## Calculated formation energy, Fermi velocity, volume per atom and density for crystals that contain indium

The table lists 7 crystals that contain indium with their formation energy, Fermi velocity, volume per atom and density. I calculated all values with PBEsol in Quantum ESPRESSO 7.5.

```
crystal,structure,formation energy (eV/atom),mean Fermi velocity (×10⁵ m/s),volume per atom (Å³),density (g/cm³)
InAgPt2,P4/mmm,-0.318,6.0,16.3,15.62
InBi,R-3m,0.053,12.1,28.5,9.44
InCuO2,P3m1,-0.897,2.0,13.5,6.48
InBSbAs,P3m1,0.147,7.5,21.1,6.34
InNi,R-3m,0.079,6.1,15.7,9.18
InPt2Ir,P4/mmm,-0.172,4.8,15.6,18.54
InNi3,I4/mmm,-0.065,2.4,12.4,9.71
```

I see a tendency for a higher Fermi velocity to go with a larger volume per atom. It is not without exceptions. Compare InNi with InAgPt2: InNi has the higher Fermi velocity (6.1 ×10⁵ m/s versus 6.0 ×10⁵ m/s), but a volume per atom (15.7 Å³) that is smaller than that of InAgPt2 (16.3 Å³). I find the largest volume per atom for InBi (28.5 Å³) and the smallest for InNi3 (12.4 Å³).